Here we have 14 crystals of space group P3m1 that contain sulfur. Their effective hole mass and lattice parameter a were computed with r2SCAN, using VASP 6.6.1.

| crystal | hole mass (mₑ) | a (Å) |
|---|---|---|
| RbLiSO | 2.79 | 4.583 |
| Mg4Te2SeS | 0.56 | 4.346 |
| Mg6TeSe3S2 | 0.51 | 4.196 |
| Mg3Zn3TeS5 | 0.33 | 4.001 |
| MgCd2Hg3S6 | 0.27 | 4.157 |
| Zn2HgS3 | 0.45 | 3.908 |
| ZnHgSeS | 0.20 | 4.087 |
| Cd6TeSeS4 | 0.31 | 4.272 |
| MgCd7Se2S6 | 0.44 | 4.189 |
| Zn2Cd4Se5S | 0.35 | 4.185 |
| Zn2BeSeS2 | 0.40 | 3.758 |
| Mg3HgS4 | 0.52 | 4.065 |
| Mg5HgS6 | 0.55 | 4.051 |
| MgZnCdS3 | 0.52 | 3.980 |

At one end of the lattice parameter a range we find RbLiSO with 4.583 Å, and at the other end Zn2BeSeS2 with 3.758 Å. The lattice parameter a and the effective hole mass appear to vary independently across this table. Among the crystals that contain zinc, 6 in number, the mean lattice parameter a is 3.986 Å. For the other crystals it is 4.232 Å.